Below are 8 point defects in crystals that contain oxygen with their gap between filled and empty levels and change in volume per atom, calculated with PBEsol using Quantum ESPRESSO.

```
crystal,crystal structure,defect,gap between filled and empty levels (eV),change in volume (%)
SrCu2O2,I4_1/amd,12.5% Cd,0.0,4.370
Zn2GeSnO6,R3,"In-doped, cell of 40 atoms",0.0,2.812
ScTaPb2O6,Pmm2,8.33% Cl,0.0,11.392
HfSnO4,Cmmm,"25% F, +3% biaxial strain in the (001) plane",0.0,6.816
LaAlO3,Cmcm,"Zn-doped, cell of 30 atoms",0.3,0.281
CsHSO4,P2_1/c,"N-doped, cell of 28 atoms",0.8,1.529
PbTiO3,P4mm,"Sr-doped, cell of 40 atoms",1.7,-1.569
Zr3HfO8,Amm2,"Ti-doped, cell of 24 atoms",3.5,-1.671
```

Ordering the crystals by rising change in volume per atom puts them roughly in order of falling gap between filled and empty levels. The tendency does not hold for N-doped CsHSO4 and Zn-doped LaAlO3. With 1.529 %, N-doped CsHSO4 has a larger change in volume per atom than Zn-doped LaAlO3 (0.281 %), while its gap between filled and empty levels, 0.8 eV, is larger than that of Zn-doped LaAlO3 (0.3 eV).